### Calculated gap between filled and empty levels and change in volume per atom of palladium-doped crystals

For this report, the gap between filled and empty levels and change in volume per atom of 8 palladium-doped crystals were calculated with rVV10 using the unnamed plane-wave code, and the results are collected in the following table.

| crystal | crystal structure | defect | gap between filled and empty levels (eV) | change in volume (%) |
|---|---|---|---|---|
| MoSe2 | P6_3/mmc | Pd-doped, cell of 24 atoms | 0.000 | 1.104 |
| GeSb2Te4 | R3m | Pd-doped, cell of 28 atoms | 0.000 | -2.985 |
| Sb2Te3 | R-3m | Pd-doped, cell of 35 atoms | 0.000 | -2.336 |
| MoS2 | P6_3/mmc | Pd-doped, cell of 54 atoms | 0.050 | 0.824 |
| Sb2S3 | Pnma | Pd-doped, cell of 40 atoms | 0.392 | -0.764 |
| HfS2 | CdI2 type | Pd-doped, cell of 27 atoms | 0.612 | -1.549 |
| NiO2 | CdI2 type | Pd-doped, cell of 54 atoms | 0.690 | 1.014 |
| SnS2 | CdI2 type | Pd-doped, cell of 27 atoms | 0.865 | -1.641 |

At 1.104 %, the change in volume per atom of Pd-doped MoSe2 is the largest in the table, whereas Pd-doped GeSb2Te4 has the smallest change in volume per atom, with -2.985 %. The change in volume per atom does not follow the gap between filled and empty levels in any obvious pattern across this set of crystals. The mean change in volume per atom of the other crystals is -0.050 %, while the 3 that contain antimony reach a mean of -2.028 %.